Computed band gaps for crystals of space group P2_1/m

The table below collects the band gaps for 14 crystals of space group P2_1/m, computed with r2SCAN in VASP. Just so it's clear where the structures come from, they had been relaxed with r2SCAN+D3(BJ) beforehand, not with the method used for these values. The mean atomic mass column isn't a calculated result, since it simply follows from the formula.

| crystal | mean atomic mass (u) | band gap (eV) |
|---|---|---|
| W2Te3Se | 138 | 0.00 |
| MgSnO2 | 44 | 2.01 |
| HfS3 | 69 | 1.44 |
| PtSeS | 102 | 0.29 |
| Re2Te3Se | 139 | 0.00 |
| Ti2Te3Se | 93 | 0.00 |
| Mo2TeSe2S | 85 | 0.95 |
| Mo2Te3Se | 109 | 0.00 |
| Mo2SeS3 | 61 | 0.91 |
| MoTe2 | 117 | 0.00 |
| Sn2SeS3 | 69 | 1.25 |
| SnH9C3I | 21 | 4.31 |
| Sb4Se3S3 | 82 | 1.00 |
| SnSeS | 77 | 1.06 |

Here's one grouping: 4 crystals that contain tin, with a mean band gap of 2.16 eV, and the others, with a mean of 0.46 eV. Most of the time, the crystal with the higher mean atomic mass is the one with the smaller band gap. Not every pair fits. With 77 u, SnSeS has a higher mean atomic mass than Mo2SeS3 (61 u), and still its band gap of 1.06 eV is larger than that of Mo2SeS3, 0.91 eV.